## Results for crystals with the rock-salt structure (band gap, density and lattice parameter a)

The table lists 15 crystals with the rock-salt structure with their band gap, density and lattice parameter a. Every value comes from my r2SCAN+SOC calculations in VASP 6.6.1.

| crystal | band gap (eV) | density (g/cm³) | a (Å) |
|---|---|---|---|
| YSe | 0.0 | 5.8 | 5.7591 |
| YSb | 0.0 | 5.8 | 6.2106 |
| TiN | 0.0 | 5.4 | 4.2404 |
| HfN | 0.0 | 13.9 | 4.5123 |
| AuBr | 0.0 | 9.8 | 5.7332 |
| YBi | 0.0 | 7.9 | 6.3145 |
| SnS | 0.2 | 5.1 | 5.7973 |
| PbSe | 0.2 | 8.1 | 6.1564 |
| PbS | 0.3 | 7.5 | 5.9521 |
| AgBr | 1.2 | 6.5 | 5.7821 |
| LiI | 4.7 | 4.1 | 6.0207 |
| NaBr | 4.9 | 3.3 | 5.9325 |
| LiBr | 5.7 | 3.5 | 5.4783 |
| LiCl | 7.3 | 2.1 | 5.1074 |
| LiF | 10.3 | 2.7 | 3.9884 |

As far as I can see, band gap tends to drop as density rises in this set. I'd point out PbSe and YSe as a counterexample. PbSe has a density of 8.1 g/cm³ and YSe one of 5.8 g/cm³, while their band gaps are 0.2 eV and 0.0 eV, so the band gap of PbSe is larger. A further case is PbS compared with TiN. With 7.5 g/cm³ against 5.4 g/cm³, PbS has a higher density, though its band gap is larger, at 0.3 eV for PbS and 0.0 eV for TiN. For the series LiF 10.3 eV, LiCl 7.3 eV, LiBr 5.7 eV, LiI 4.7 eV, the band gap decreases at each step down the group.